### Work function and net spin moment per atom across films with (11-20) faces

The table lists work function and net spin moment per atom for 9 films with (11-20) faces, calculated with PBE in GPAW.

| crystal | crystal structure | film | work function (eV) | net moment per atom (μB) |
|---|---|---|---|---|
| MnSb(11-20) | NiAs type | 6.1 Å | 4.34 | 1.73 |
| MnNiGe(11-20) | P6_3/mmc | 8.2 Å | 4.63 | 1.10 |
| FeCo(11-20) | R-3m | 3.8 Å | 3.23 | 2.31 |
| Ta5V2N7(11-20) | – | 10 Å, V at the surface | 4.04 | 0.23 |
| CoAg(11-20) | R-3m | 4.1 Å | 4.36 | 0.94 |
| MnTe(11-20) | NiAs type | 8.4 Å | 4.60 | 2.10 |
| MnCdTe2(11-20) | P-3m1 | 6.4 Å | 4.80 | 1.21 |
| NaCrSe2(11-20) | R-3m | 5.7 Å | 4.10 | 0.75 |
| CrSb(11-20) | NiAs type | 8.0 Å | 4.57 | 1.50 |

Sorting by work function gives no recognisable pattern in net spin moment per atom. Of all entries, MnCdTe2(11-20) shows the largest work function (4.80 eV) and FeCo(11-20) the smallest (3.23 eV).